The table lists the minimum direct gaps of 6 crystals of space group P-31m, calculated with MS2 in GPAW 26.7.0. The calculations used crystal structures relaxed with PBEsol. The mean atomic mass given in the table is obtained from the formula, not from the calculations.

| crystal | minimum direct gap (eV) | mean atomic mass (u) |
|---|---|---|
| SrBi2O6 | 1.88 | 66.8 |
| PbAs2O6 | 2.82 | 50.3 |
| CdAs2O6 | 2.88 | 39.8 |
| SrSb2O6 | 3.70 | 47.5 |
| SrAs2O6 | 4.25 | 37.1 |
| CaAs2O6 | 4.32 | 31.8 |

The largest minimum direct gap in the table is that of CaAs2O6, 4.32 eV, and the smallest is that of SrBi2O6, 1.88 eV. The mean atomic mass and the minimum direct gap tend to change in opposite directions: crystals with a higher mean atomic mass mostly have a smaller minimum direct gap. The trend is broken by SrSb2O6 and CdAs2O6. With 47.5 u, SrSb2O6 has a higher mean atomic mass than CdAs2O6 with 39.8 u, but the minimum direct gap of SrSb2O6 (3.70 eV) is larger than that of CdAs2O6 (2.88 eV). For SrAs2O6 4.25 eV, SrSb2O6 3.70 eV, SrBi2O6 1.88 eV, where only one element changes down its group, the minimum direct gap becomes smaller at every step.